For 13 crystals of space group P-62m I calculated the elastic constant C44, elastic constant C11 and formation energy with PET-OMAD-S, using UPET, and collected the results below.

| crystal | C44 (GPa) | C11 (GPa) | formation energy (eV/atom) |
|---|---|---|---|
| CaHgAs | 13.12 | 66 | −0.6745 |
| CsKS2 | 14.33 | 28 | −0.9720 |
| Mg4PBr5 | 15.86 | 38 | −1.2637 |
| Hf3Sb2S3 | 35.62 | 186 | −1.0252 |
| YGaGe | 37.78 | 94 | −0.5898 |
| Re3As2S3 | 49.96 | 327 | 0.1342 |
| Re3S3N2 | 53.16 | 255 | 0.5500 |
| Re3Bi2S3 | 53.77 | 271 | 0.4803 |
| YAgSn | 54.52 | 115 | −0.6623 |
| Ti6Ga2B | 89.93 | 217 | −0.4658 |
| PdWGe | 97.25 | 320 | 0.0357 |
| TaV5N6 | 180.68 | 561 | −1.2889 |
| Ta2WN3 | 189.16 | 509 | −1.0972 |

Formation energy and elastic constant C11 show no clear connection in this set of crystals. The highest formation energy belongs to Re3S3N2 (0.5500 eV/atom), the lowest to TaV5N6 (−1.2889 eV/atom).